We run LDA calculations in Quantum ESPRESSO 7.5 on 8 crystals of three elements and collect their minimum direct gaps in the table below. We don't relax the structures in these runs. That step uses r2SCAN+D3(BJ), a different method, and happens first. The mean atomic mass in the table doesn't come from the calculations. We get it straight from the formula.

| crystal | structure | mean atomic mass (u) | minimum direct gap (eV) |
|---|---|---|---|
| LiHO | P4/nmm | 8.0 | 4.172 |
| Mg3H4O5 | P-3m1 | 13.1 | 4.033 |
| InB5N6 | P-62m | 21.1 | 3.159 |
| AsPO4 | Pnma | 28.3 | 4.879 |
| ZnGa2S4 | I-42m | 47.6 | 1.838 |
| Mo4Se3S5 | Cm | 65.1 | 1.322 |
| Al2TeSe | P-6m2 | 65.1 | 0.934 |
| ZrHfS4 | P-3m1 | 66.3 | 1.404 |

If we compare any two crystals, the one with the higher mean atomic mass most often has the smaller minimum direct gap. Not every pair follows it. AsPO4 has a mean atomic mass of 28.3 u and Mg3H4O5 one of 13.1 u, but the minimum direct gap of AsPO4 is 4.879 eV, which is larger than the 4.033 eV of Mg3H4O5. Group the 3 crystals that contain oxygen together, and their mean minimum direct gap comes to 4.361 eV. The rest come to 1.731 eV. Of all these crystals, Al2TeSe shows the smallest minimum direct gap at 0.934 eV, while AsPO4 reaches 4.879 eV, the largest minimum direct gap here.